Using HSE06 as implemented in VASP 6.6.1, we computed the band gaps of 17 crystals of space group R3m. The table below summarizes these values. Before these calculations, the structures had been relaxed with PBE+D3(BJ). The mean atomic mass listed here is fixed by the formula and is therefore not an outcome of the calculations.

| crystal | mean atomic mass (u) | band gap (eV) |
|---|---|---|
| TaVWMoO11 | 45.84 | 2.46 |
| SnSb2Te2Se2 | 110.77 | 0.24 |
| TaVW2O11 | 51.70 | 2.47 |
| TaNbMo2O11 | 42.78 | 3.74 |
| MoSe2 | 84.63 | 1.22 |
| Ga2TeSe | 86.50 | 0.96 |
| ZnSiN2 | 30.37 | 1.97 |
| LiInPCl | 47.05 | 1.71 |
| BiSb3Te6 | 133.99 | 0.20 |
| Zn2NCl | 45.05 | 1.15 |
| MoS2 | 53.36 | 1.34 |
| AlAuPCl | 72.59 | 0.00 |
| AlGaO3 | 28.94 | 3.60 |
| InBiTeSe2 | 121.87 | 0.74 |
| CuHClF | 29.75 | 2.94 |
| GaSe | 74.35 | 1.54 |
| Hg2AsI | 150.75 | 0.00 |

Crystals with a larger band gap tend to have a lower mean atomic mass. An exception is InBiTeSe2: its band gap is larger than that of AlAuPCl (0.74 eV against 0.00 eV), yet its mean atomic mass is higher (121.87 u against 72.59 u). The 4 crystals that contain oxygen have a mean band gap of 3.07 eV, while the others average 1.08 eV.